Crystals of the CdI2 type: calculated lattice parameter c, density of states near the Fermi level, density and volume per atom

The table below lists the lattice parameter c, density of states near the Fermi level, density and volume per atom of 9 crystals of the CdI2 type, all calculated with vdW-DF-C09 in SIESTA 5.4.2.

| crystal | c (Å) | DOS within 0.2 eV of the Fermi level (states/eV per atom) | density (g/cm³) | volume per atom (Å³) |
|---|---|---|---|---|
| TaS2 | 5.76 | 0.48 | 7.36 | 18.439 |
| Cu2Rh | 6.27 | 0.84 | 10.33 | 12.327 |
| Cu2Ir | 6.29 | 0.69 | 14.07 | 12.562 |
| PtTe2 | 5.29 | 0.43 | 9.96 | 25.014 |
| BaSi2 | 5.23 | 0.33 | 4.27 | 25.098 |
| TiSe2 | 5.91 | 0.28 | 5.44 | 20.952 |
| CoTe2 | 5.50 | 0.57 | 7.78 | 22.355 |
| VS2 | 5.66 | 0.70 | 3.92 | 16.253 |
| CaSi2 | 4.84 | 0.18 | 2.52 | 21.164 |

- The lattice parameter c spans a range from 4.84 Å for CaSi2 to 6.29 Å for Cu2Ir.
- On the whole, the lattice parameter c is smaller in crystals whose volume per atom is larger, although not in every case.
- One exception is PtTe2: its volume per atom of 25.014 Å³ is larger than that of CaSi2 (21.164 Å³), but its lattice parameter c, 5.29 Å, is larger than the 4.84 Å of CaSi2.